Density and volume per atom of crystals of the WC type

This entry covers 14 crystals of the WC type. Their density and volume per atom come from PBEsol calculations run in VASP. Unlike the other columns, the mean atomic mass is not computed but simply read off from the formula.

```
crystal  density (g/cm³)  volume per atom (Å³)  mean atomic mass (u)
CoO                  7.0                  8.93                    37
IrB                 15.8                 10.69                   102
CdAg                 9.9                 18.40                   110
MoP                  7.4                 14.15                    63
PdMo                11.4                 14.74                   101
AgPt                16.1                 15.64                   151
RuMo                11.4                 14.32                    99
CaI                  4.4                 31.66                    83
TiAu                12.3                 16.52                   122
AlAg                 6.9                 16.19                    67
SiO                  3.8                  9.53                    22
NaPt                11.0                 16.46                   109
NbTe                 8.7                 20.95                   110
GaN                  7.0                  9.95                    42
```

The density ranges from 3.8 g/cm³ for SiO up to 16.1 g/cm³ for AgPt. A higher density tends to come with a higher mean atomic mass in this table.

PdMo and NbTe go against this: PdMo has a density of 11.4 g/cm³ and NbTe one of 8.7 g/cm³, but the mean atomic mass is 101 u for PdMo and 110 u for NbTe, so that of PdMo is lower. NbTe is the less dense of the two even though its atoms are heavier. The reason is that they take up more room: 20.95 Å³ per atom against 14.74 Å³ for PdMo. Since density is mean atomic mass over volume per atom, the extra volume more than offsets the extra mass.